## Volume per atom and formation energy for a set of crystals that contain tin

I calculated volume per atom and formation energy for 14 crystals that contain tin with LDA, using VASP. The results are collected in the table below. The mean atomic mass is not a result of the calculations. It follows directly from the formula.

```
crystal,structure,volume per atom (Å³),mean atomic mass (u),formation energy (eV/atom)
Mg2Ti3SnO10,Cm,11.5,29,-3.10
Ba2SrSn3O9,P-3m1,13.5,57,-2.62
Co3Pd3Sn2,R3m,14.0,92,-0.11
SnO2,P3_221,14.7,50,-1.60
CoSn2,I4/mcm,17.3,99,-0.17
CuAuSn2,Pnnm,20.0,124,-0.14
Al2PdSn2,P-3m1,20.5,80,-0.19
LuAuSn,P6_3mc,21.5,164,-0.81
InAu2Sn,P-6m2,21.5,157,-0.25
ZrSnS4,Imma,22.4,56,-1.01
K2SnAs2S6,P-3,24.2,49,-0.71
Si3GeSn4,Pmm2,26.9,79,0.12
SnO2,Fd-3m,28.3,50,-1.43
SnPb3,P3m1,38.3,185,0.27
```

The highest formation energy in the table belongs to SnPb3 (0.27 eV/atom), the lowest to Mg2Ti3SnO10 (−3.10 eV/atom). Crystals with a higher formation energy mostly have a higher mean atomic mass as well.

Si3GeSn4 and LuAuSn are an exception. Si3GeSn4 has the higher formation energy (0.12 eV/atom against −0.81 eV/atom). Yet its mean atomic mass is lower, at 79 u against 164 u. Another exception concerns K2SnAs2S6 and Ba2SrSn3O9: K2SnAs2S6 has the higher formation energy (−0.71 eV/atom against −2.62 eV/atom), yet its mean atomic mass is lower than that of Ba2SrSn3O9 (49 u against 57 u).